**Calculated density, mean nearest-neighbour distance and formation energy of crystals of three elements**

For 20 crystals of three elements, the density, mean nearest-neighbour distance and formation energy were calculated with SCAN in VASP and are given in the table. The mean atomic mass is given by the composition and needs no calculation.

```json
[
  {"crystal": "Si3Ge2C3", "structure": "Cmm2", "density (g/cm³)": 4.1, "mean nearest-neighbour distance (Å)": 2.010, "mean atomic mass (u)": 33.19, "formation energy (eV/atom)": 0.358},
  {"crystal": "KAl2Ga", "structure": "F-43m", "density (g/cm³)": 3.1, "mean nearest-neighbour distance (Å)": 3.047, "mean atomic mass (u)": 40.70, "formation energy (eV/atom)": 0.304},
  {"crystal": "Ni2RuGe", "structure": "Heusler", "density (g/cm³)": 10.1, "mean nearest-neighbour distance (Å)": 2.496, "mean atomic mass (u)": 72.77, "formation energy (eV/atom)": 0.101},
  {"crystal": "GaAl3As4", "structure": "Pm-3m", "density (g/cm³)": 5.1, "mean nearest-neighbour distance (Å)": 2.636, "mean atomic mass (u)": 56.29, "formation energy (eV/atom)": -0.178},
  {"crystal": "GaAgTe2", "structure": "I-42d", "density (g/cm³)": 6.0, "mean nearest-neighbour distance (Å)": 2.670, "mean atomic mass (u)": 108.20, "formation energy (eV/atom)": -0.274},
  {"crystal": "ZrMoSi2", "structure": "Pmm2", "density (g/cm³)": 6.2, "mean nearest-neighbour distance (Å)": 2.634, "mean atomic mass (u)": 60.84, "formation energy (eV/atom)": -0.314},
  {"crystal": "Ga4As3P", "structure": "P-43m", "density (g/cm³)": 5.0, "mean nearest-neighbour distance (Å)": 2.406, "mean atomic mass (u)": 66.83, "formation energy (eV/atom)": -0.393},
  {"crystal": "TiAl5Co", "structure": "P4/mmm", "density (g/cm³)": 3.8, "mean nearest-neighbour distance (Å)": 2.506, "mean atomic mass (u)": 34.53, "formation energy (eV/atom)": -0.453},
  {"crystal": "AlInP2", "structure": "R3m", "density (g/cm³)": 3.7, "mean nearest-neighbour distance (Å)": 2.406, "mean atomic mass (u)": 50.94, "formation energy (eV/atom)": -0.513},
  {"crystal": "Nb2AlC", "structure": "R3m", "density (g/cm³)": 6.5, "mean nearest-neighbour distance (Å)": 2.346, "mean atomic mass (u)": 56.20, "formation energy (eV/atom)": -0.601},
  {"crystal": "NaLi2Sb", "structure": "Heusler", "density (g/cm³)": 3.3, "mean nearest-neighbour distance (Å)": 2.945, "mean atomic mass (u)": 39.66, "formation energy (eV/atom)": -0.651},
  {"crystal": "B4PN3", "structure": "P-43m", "density (g/cm³)": 3.3, "mean nearest-neighbour distance (Å)": 1.663, "mean atomic mass (u)": 14.53, "formation energy (eV/atom)": -0.669},
  {"crystal": "PdPtSi", "structure": "half-Heusler", "density (g/cm³)": 12.2, "mean nearest-neighbour distance (Å)": 2.442, "mean atomic mass (u)": 109.86, "formation energy (eV/atom)": -0.834},
  {"crystal": "MgSiN2", "structure": "R3m", "density (g/cm³)": 3.1, "mean nearest-neighbour distance (Å)": 1.776, "mean atomic mass (u)": 20.10, "formation energy (eV/atom)": -1.056},
  {"crystal": "K2PdO2", "structure": "Immm", "density (g/cm³)": 4.2, "mean nearest-neighbour distance (Å)": 2.267, "mean atomic mass (u)": 43.32, "formation energy (eV/atom)": -1.247},
  {"crystal": "Sc3GaN4", "structure": "R-3m", "density (g/cm³)": 5.0, "mean nearest-neighbour distance (Å)": 2.206, "mean atomic mass (u)": 32.58, "formation energy (eV/atom)": -1.692},
  {"crystal": "SiPbO4", "structure": "Cmmm", "density (g/cm³)": 7.7, "mean nearest-neighbour distance (Å)": 1.848, "mean atomic mass (u)": 49.88, "formation energy (eV/atom)": -1.724},
  {"crystal": "Hf4CN3", "structure": "Pm-3m", "density (g/cm³)": 13.8, "mean nearest-neighbour distance (Å)": 2.262, "mean atomic mass (u)": 96.00, "formation energy (eV/atom)": -1.797},
  {"crystal": "TiGeO3", "structure": "cubic perovskite", "density (g/cm³)": 4.9, "mean nearest-neighbour distance (Å)": 2.087, "mean atomic mass (u)": 33.70, "formation energy (eV/atom)": -2.191},
  {"crystal": "ScGaO3", "structure": "R3m", "density (g/cm³)": 4.7, "mean nearest-neighbour distance (Å)": 2.020, "mean atomic mass (u)": 32.54, "formation energy (eV/atom)": -2.707}
]
```

- As a tendency, the mean atomic mass increases with the density.
- An exception appears when Sc3GaN4 is compared with AlInP2. With a density of 5.0 g/cm³ against 3.7 g/cm³, Sc3GaN4 has the higher density, while its mean atomic mass (32.58 u) is lower than that of AlInP2 (50.94 u).
- AlInP2 is less dense than Sc3GaN4 although its atoms are heavier. Density equals mean atomic mass over volume per atom. The volume per atom of AlInP2 is 22.8 Å³, compared with 10.9 Å³ for Sc3GaN4. This larger volume explains the lower density.
- ScGaO3 and KAl2Ga also depart from the tendency. Although ScGaO3 has the higher density of the two (4.7 g/cm³ against 3.1 g/cm³), its mean atomic mass of 32.54 u is lower than the 40.70 u found for KAl2Ga.
- KAl2Ga and ScGaO3 differ in both mean atomic mass and volume per atom. KAl2Ga has the heavier atoms. Its volume per atom, 21.8 Å³ against 11.6 Å³, is also larger. The volume difference is the larger effect, so KAl2Ga is the less dense crystal.
- The 3 crystals that contain carbon have a mean density of 8.1 g/cm³. The others have a mean density of 5.4 g/cm³.